We ran HSE06@PBE calculations in GPAW for 7 films with (100) faces, and the table gives their ionisation energy and minimum direct gap. Before these calculations, the structures were relaxed with PBEsol.

```
crystal,crystal structure,film,ionisation energy (eV),minimum direct gap (eV)
HfO2(100),Pca2_1,7.8 Å,8.447,5.93
HfSiO4(100),Pmn2_1,7.5 Å,7.429,5.16
BaHCl(100),P4/nmm,10.9 Å,5.352,4.46
Bi2Se3(100),Pnma,11.7 Å,5.581,1.55
SnSiO4(100),Pmn2_1,4.4 Å,8.164,1.40
AlGaInAs3(100),Imm2,6.2 Å,5.337,1.34
SnPb3Te2Se2(100),C2/m,14.4 Å,4.126,0.62
```

For the minimum direct gap, the two ends of the table are SnPb3Te2Se2(100) at 0.62 eV and HfO2(100) at 5.93 eV. There is a tendency for the ionisation energy to be higher in crystals whose minimum direct gap is larger. The tendency does not hold for BaHCl(100) and SnSiO4(100). The minimum direct gap of BaHCl(100) is larger, at 4.46 eV against 1.40 eV, but its ionisation energy is lower: 5.352 eV against 8.164 eV. The 3 crystals that contain oxygen have a mean minimum direct gap of 4.16 eV. The others average 1.99 eV.